Crystals with the rutile structure: mean nearest-neighbour distance, formation energy and lattice parameter c

The table below lists mean nearest-neighbour distance, formation energy and lattice parameter c for 6 crystals with the rutile structure, all calculated with PBE+D3(BJ) in VASP.

```
crystal,mean nearest-neighbour distance (Å),formation energy (eV/atom),c (Å)
CrBr2,2.571,-0.841,3.80
SnS2,2.525,-0.348,3.80
TaS2,2.414,-0.989,3.32
AgF2,2.074,-1.093,3.55
MgF2,1.990,-3.592,3.07
GeO2,1.907,-1.718,2.92
```

In most cases the crystal with the larger mean nearest-neighbour distance also has the higher formation energy. Compare CrBr2 with SnS2: mean nearest-neighbour distance is 2.571 Å and 2.525 Å, formation energy is -0.841 eV/atom and -0.348 eV/atom. So CrBr2 has the larger mean nearest-neighbour distance but the lower formation energy. The formation energy runs from -3.592 eV/atom for MgF2 up to -0.348 eV/atom for SnS2.